# Effective hole mass, density, volume per atom and minimum direct gap of crystals that contain tellurium

We calculated the effective hole mass, density, volume per atom and minimum direct gap of 10 crystals that contain tellurium. The method was r2SCAN+rVV10. The program was the unnamed code. The results are collected in the table below.

```
crystal      structure  hole mass (mₑ)  density (g/cm³)  volume per atom (Å³)  minimum direct gap (eV)
Te2C              Pa-3           0.663              4.2                35.265                      1.5
Mo2TeSeS2         P3m1           0.989              6.3                20.452                      1.2
Bi2Te3            R-3m           0.157              7.6                34.956                      0.7
W2MoTe6           P3m1           1.307              8.8                25.892                      1.0
BiSbTe3            R3m           0.131              7.0                33.905                      0.5
InTe          P6_3/mmc           0.190              5.6                35.926                      0.8
GeBiSbTe4         R-3m           0.125              6.8                31.790                      0.6
Sc2Ge2Te4Se         Cm           0.155              5.5                27.809                      1.2
W2Mo2TeSe7          Cm           0.979              8.0                21.321                      1.3
Sb2Te2S            R3m           0.603              6.0                29.547                      0.8
```

The effective hole mass and the minimum direct gap tend to move together. Where the effective hole mass is larger, the minimum direct gap is usually larger too. A few crystals may not follow this. Here is one exception. The effective hole mass of W2MoTe6 is 1.307 mₑ, and that of Te2C is 0.663 mₑ. So W2MoTe6 has the larger effective hole mass. But the minimum direct gap of W2MoTe6 is smaller: 1.0 eV, compared with 1.5 eV for Te2C. Bi2Te3 and Sc2Ge2Te4Se make an instructive pair. The effective hole mass is 0.157 mₑ for Bi2Te3 and 0.155 mₑ for Sc2Ge2Te4Se. The minimum direct gap, however, is 0.7 eV for Bi2Te3 and 1.2 eV for Sc2Ge2Te4Se. The table contains 3 crystals that contain molybdenum. For these, the mean effective hole mass comes to 1.092 mₑ. For all others it comes to 0.289 mₑ.